Using SIESTA with LDA, maximum atomic spin moment and gap between filled and empty levels were computed for 13 point defects in crystals that contain sulfur, and these values make up the table below. Structural relaxation was not part of these runs: it had been done before with r2SCAN.

| crystal | crystal structure | defect | max. spin moment of an atom (μB) | gap between filled and empty levels (eV) |
|---|---|---|---|---|
| MgZnCd2S4 | P3m1 | Mn-doped, cell of 32 atoms | 4.5 | 1.296 |
| BaC2S2N2 | C2/c | C vacancy, cell of 27 atoms | 0.9 | 0.889 |
| Na2SO4 | Fddd | Cl-doped, cell of 28 atoms | 0.4 | 0.691 |
| Mg2SeS | R3m | H interstitial, cell of 33 atoms | 0.4 | 0.440 |
| PbS | rock salt | Mn-doped, cell of 32 atoms | 4.5 | 0.320 |
| ZnGa2S4 | I-4 | N-doped, cell of 35 atoms | 0.7 | 0.208 |
| Mg2InAgS4 | I-42m | 5% Bi | 0.5 | 0.141 |
| LiGaS2 | Pna2_1 | Li-on-S antisite (site 1 of 2), cell of 32 atoms | 0.2 | 0.087 |
| ZnS | zinc blende | Cr-doped, cell of 32 atoms | 3.7 | 0.000 |
| MnS | I-4m2 | Bi-doped, cell of 32 atoms | 4.1 | 0.000 |
| CdS | wurtzite | Ni-doped, cell of 36 atoms | 1.2 | 0.000 |
| MgS | P6_3mc | Cu-doped, cell of 32 atoms | 0.4 | 0.000 |
| FeS2 | Pnnm | Fe vacancy, cell of 47 atoms | 0.4 | 0.000 |

Averaged over the 3 crystals that contain zinc, the maximum atomic spin moment comes to 3.0 μB, compared with 1.3 μB for the rest. Comparing maximum atomic spin moment with gap between filled and empty levels row by row, no consistent pattern appears.